Band gap, volume per atom and density: results for crystals that contain cadmium

The table below lists band gap, volume per atom and density for 11 crystals that contain cadmium, calculated with AM05 in Quantum ESPRESSO 7.5. AM05 usually gives band gaps that are smaller than those measured.

| crystal | band gap (eV) | volume per atom (Å³) | density (g/cm³) |
|---|---|---|---|
| In2CdSe4 (I-4) | 1.02 | 29.000 | 5.38 |
| CdPt3 (Cu3Au type) | 0.00 | 15.653 | 18.50 |
| CdRh2Sn (Heusler) | 0.00 | 15.981 | 11.35 |
| In2CdTe4 (I-4) | 0.90 | 35.526 | 5.69 |
| CdSe (wurtzite) | 0.57 | 28.378 | 5.60 |
| ZnCdTe2 (R3m) | 0.75 | 31.336 | 5.74 |
| Hf3CdN4 (Pm-3m) | 0.00 | 11.735 | 12.45 |
| KCdF3 (cubic perovskite) | 2.94 | 17.305 | 4.00 |
| ZnCdTeSe (Pmm2) | 0.52 | 28.303 | 5.64 |
| CdO (rock salt) | 0.00 | 13.106 | 8.14 |
| RbKCd2F6 (Fm-3m) | 2.97 | 17.482 | 4.40 |

- In most pairs of crystals, the one with the higher density has the smaller band gap.
- Compare In2CdTe4 and CdSe: In2CdTe4 has the higher density (5.69 g/cm³, 5.60 g/cm³), yet its band gap of 0.90 eV is larger than that of CdSe, 0.57 eV.
- Another exception: ZnCdTe2 has a higher density than ZnCdTeSe (5.74 g/cm³ versus 5.64 g/cm³), while its band gap is larger (0.75 eV versus 0.52 eV).